For 13 point defects in crystals that contain tellurium I calculated the density of states near the Fermi level, change in volume per atom and distance to the site's neighbours with r2SCAN+rVV10, running the calculations in VASP 6.6.1. The results are in the table that follows.

```
crystal,crystal structure,defect,DOS within 0.4 eV of the Fermi level (states/eV per atom),change in volume (%),mean distance to neighbours (Å)
Ge2Sb2Te5,P-3m1,"B-doped, cell of 36 atoms",0.341,-0.162,2.20
TiMoTe2Se2,P3m1,"As-doped, cell of 24 atoms",0.309,-0.751,2.50
TiMoTe2S2,P-6m2,"Sb-doped, cell of 24 atoms",0.456,5.369,2.65
TiMoTe4,P-6m2,"25% Sb, +1.5% biaxial strain in the (0001) plane",0.705,-2.496,2.73
NbMoTe2Se2,P-6m2,"Sb-doped, cell of 24 atoms",0.423,3.544,2.78
HfTe2,CdI2 type,"25% Ta, −2.4% biaxial strain in the (0001) plane",0.343,-0.541,2.82
Ti2Te2C,I4/mmm,"Sb-doped, cell of 25 atoms",0.634,-0.338,2.84
AlAgSb2Te5,P3m1,"Ge-doped, cell of 36 atoms",0.218,0.584,2.96
TiTe2,CdI2 type,"25% Bi, −1.6% biaxial strain in the (0001) plane",0.484,0.630,2.97
IrTe2,CdI2 type,"Bi-doped, cell of 27 atoms",0.425,3.201,3.00
Te,P4/mmm,12.5% Se,0.526,-2.592,3.11
Sb2Te3,Immm,16.7% Bi,0.493,1.708,3.18
In2GeTe4,R3m,25% Br,0.305,3.134,3.24
```

The highest density of states near the Fermi level in the table belongs to TiMoTe4 with 25% Sb, at 0.705 states/eV per atom, and the lowest to Ge-doped AlAgSb2Te5, at 0.218 states/eV per atom. Knowing the change in volume per atom of a crystal in this table tells me little about its density of states near the Fermi level. If I take the 5 crystals that contain titanium, their densities of states near the Fermi level average 0.518 states/eV per atom. For the rest of the table the average is 0.384 states/eV per atom.